### Calculated Young's modulus and formation energy of crystals that contain aluminium

Listed here are 14 crystals that contain aluminium with their Young's modulus and formation energy, calculated at the PBE+D3(BJ) level using the unnamed plane-wave code.

| crystal | structure | Young's modulus (GPa) | formation energy (eV/atom) |
|---|---|---|---|
| Al4Se3S | P3m1 | 47.0 | -0.72 |
| Al2GaInTeSe3 | Cm | 40.9 | -0.52 |
| Li3Al2GaS6 | C2 | 50.2 | -1.10 |
| Al4TeSeS2 | P3m1 | 47.8 | -0.65 |
| Al3Tl3TeSe5 | Cm | 36.1 | -0.40 |
| Al2SeS | P-6m2 | 48.4 | -0.78 |
| Al3GaTe2Se2 | P3m1 | 43.3 | -0.45 |
| Al2GaIn9Te3Se9 | P31m | 34.5 | -0.43 |
| AlGaIn2TeSe3 | Cm | 41.4 | -0.46 |
| Ba2NbAlO6 | Fm-3m | 250.9 | -3.03 |
| Al2GaTl3TeSe5 | Cm | 36.9 | -0.38 |
| AlGa3Te2Se2 | P3m1 | 44.1 | -0.43 |
| Al3GaTeSe3 | Cm | 43.5 | -0.55 |
| AlGa2Tl3TeSe5 | Cm | 37.9 | -0.35 |

Crystals with a higher Young's modulus mostly have a lower formation energy. AlGa3Te2Se2 does not fit this tendency: its Young's modulus is higher than that of Al2GaInTeSe3 (44.1 GPa against 40.9 GPa), yet its formation energy is higher (-0.43 eV/atom against -0.52 eV/atom).